**Calculated net spin moments per atom across crystals that contain sulfur**

Using LDA in GPAW, we calculated the net spin moments per atom of 20 crystals that contain sulfur, and the results are listed below. Structure relaxation was done separately, with PBEsol, ahead of the calculations reported here. The column for mean atomic mass is taken from the formula of each crystal, not from the calculations.

```
crystal           net moment per atom (μB)  mean atomic mass (u)
Fe2TeSO8F2 (C2)                       0.71                    31
TiCrCuS4 (Imma)                       0.39                    42
Fe3S4 (Fd-3m)                         0.23                    42
Cr2CuS4 (spinel)                      0.71                    42
MnCr3S4 (P2/m)                        1.10                    42
MnS (Cmc2_1)                          0.00                    43
MnS (rock salt)                       1.96                    43
FeCoS2 (R-3m)                         0.76                    45
TiNb2VS8 (Cm)                         0.00                    45
MnZnS2 (Cm)                           0.00                    46
FeCu2SnS4 (Fmm2)                      0.00                    54
CoCu2SnS4 (Fmm2)                      0.00                    54
MnFeSeS (R3m)                         1.21                    55
Ba2TiVS6 (P-3m1)                      0.01                    57
BaVS3 (P6_3/mmc)                      0.12                    57
MnCdS2 (R3m)                          1.25                    58
MnCdS2 (Cm)                           0.00                    58
Cr2HgS4 (spinel)                      0.85                    62
Fe2HgS4 (spinel)                      0.26                    63
Co3Sn2S2 (R-3m)                       0.10                    68
```

Splitting the table, the 3 entries that contain tin come out at a mean net spin moment per atom of 0.03 μB, compared with 0.56 μB for the remainder. There is no obvious link between net spin moment per atom and mean atomic mass among these crystals.